### Properties of crystals that contain copper: elastic constant C12 and elastic constant C11

The following entries cover 9 crystals that contain copper. Their elastic constant C12 and elastic constant C11 are calculated values, obtained with PET-OMat-S in UPET. The mean atomic mass requires no calculation beyond the formula itself.

```
crystal,structure,C12 (GPa),C11 (GPa),mean atomic mass (u)
Ni2CuMo,P-6m2,185.36,229,69
TiCuAgW,P4mm,178.67,143,101
Al3NiCu2,P-3m1,101.13,227,44
CuPdSn,I4/mmm,87.94,138,96
Sc2V2CoCu,P4/mmm,70.52,142,52
InCuO2,R-3m,64.79,164,53
Cu3AsSe4,P-43m,56.32,80,73
AlCuTe2,I-42d,40.87,67,86
CuHgTeS,R3m,40.44,61,106
```

The elastic constant C12 is highest for Ni2CuMo and lowest for CuHgTeS, the two values being 185.36 GPa and 40.44 GPa. On the whole, the elastic constant C12 is higher where the elastic constant C11 is higher.

One exception is InCuO2: its elastic constant C11 of 164 GPa is higher than the 138 GPa of CuPdSn, but its elastic constant C12, 64.79 GPa, is lower than that of CuPdSn, 87.94 GPa. With an elastic constant C11 of 143 GPa, TiCuAgW nearly matches Sc2V2CoCu (142 GPa). Its elastic constant C12 of 178.67 GPa, however, is clearly different from the 70.52 GPa of Sc2V2CoCu.